Using the unnamed code with HSE06, we computed formation energy, lattice parameter a and density for 6 crystals of space group I4mm that contain silver. The values follow. Mean atomic masses come directly from the formulas, not from the calculations.

<table>
<tr><th>crystal</th><th>mean atomic mass (u)</th><th>formation energy (eV/atom)</th><th>a (Å)</th><th>density (g/cm³)</th></tr>
<tr><td>SrAgGe3</td><td>82.68</td><td>−0.2542</td><td>4.560</td><td>6.22</td></tr>
<tr><td>Zr4Ti4Ag3Au</td><td>89.75</td><td>−0.1326</td><td>4.955</td><td>7.81</td></tr>
<tr><td>Zr4Ti4Ag3Hg</td><td>90.05</td><td>−0.0763</td><td>4.962</td><td>7.71</td></tr>
<tr><td>Zr4Ti4ZnAg3</td><td>78.78</td><td>−0.0579</td><td>4.925</td><td>6.89</td></tr>
<tr><td>Zr4Ti4CdAg3</td><td>82.70</td><td>−0.0499</td><td>4.948</td><td>7.07</td></tr>
<tr><td>Zr4Ti4CuAg3</td><td>78.63</td><td>−0.0396</td><td>4.920</td><td>6.96</td></tr>
</table>

Broadly, a crystal with a larger lattice parameter a also has a higher density. An exception: Zr4Ti4Ag3Hg has the larger lattice parameter a (4.962 Å against 4.955 Å for Zr4Ti4Ag3Au) but a lower density (7.71 g/cm³ against 7.81 g/cm³).